## Results for crystals that contain niobium: calculated formation energy, volume per atom and density

The 10 crystals that contain niobium considered here were each calculated with r2SCAN, using the unnamed code, and their formation energy, volume per atom and density are collected in the table.

```
crystal       structure  formation energy (eV/atom)  volume per atom (Å³)  density (g/cm³)
TiNbN2         I4_1/amd                      -1.537                  10.1             6.91
TaNbVN3             P-6                      -1.246                  10.7             9.53
Ti2NbWO8             Pm                      -2.833                  11.0             6.32
CsRbK2Nb4O12     I4/mmm                      -2.668                  13.2             5.42
TaNbBi2O8            P2                      -2.341                  13.3             8.54
NbAsO4             Pnna                      -2.163                  13.4             4.77
Ta3NbC2            P3m1                      -0.705                  13.9            13.15
BaSrZrNbO6         Pmmm                      -3.313                  14.0             5.98
Hf5NbC3            P31m                      -0.730                  16.0            11.78
TaNbO5           Pmc2_1                      -2.884                  17.3             4.86
```

A positive relation between formation energy and density is apparent. Crystals whose formation energy is higher generally have a higher density, though not in every case. NbAsO4 and Ti2NbWO8 go against this tendency. NbAsO4 has the higher formation energy of the two (-2.163 eV/atom against -2.833 eV/atom). Yet its density is lower: 4.77 g/cm³ against 6.32 g/cm³.